For each of 6 films with (100) faces, mean nearest-neighbour distance, surface energy and work function are given. These were obtained with PBE+D3, run in CP2K.

```
crystal	crystal structure	film	mean nearest-neighbour distance (Å)	surface energy (J/m²)	work function (eV)
CsO2(100)	I4/mmm	11.2 Å	1.9183	0.31	3.70
CaN2(100)	I4/mmm	7.2 Å	1.6302	0.82	2.53
Si2Ge3C(100)	Imm2	5.4 Å	2.1508	0.98	4.93
Bi2SO2(100)	I4/mmm	5.7 Å	2.4069	1.05	4.51
LaCuSb2(100)	P4/nmm	6.6 Å	2.8641	1.12	4.02
CuAuSn2(100)	Pnnm	10.5 Å	2.6859	1.27	4.46
```

CuAuSn2(100) has the highest surface energy in the table, at 1.27 J/m². CsO2(100) has the lowest, at 0.31 J/m². A higher surface energy mostly goes with a larger mean nearest-neighbour distance here. The trend is not followed by CaN2(100) and CsO2(100). The surface energy of CaN2(100) is higher (0.82 J/m², against 0.31 J/m² for CsO2(100)), while the mean nearest-neighbour distance of CaN2(100), at 1.6302 Å, is smaller than the 1.9183 Å of CsO2(100).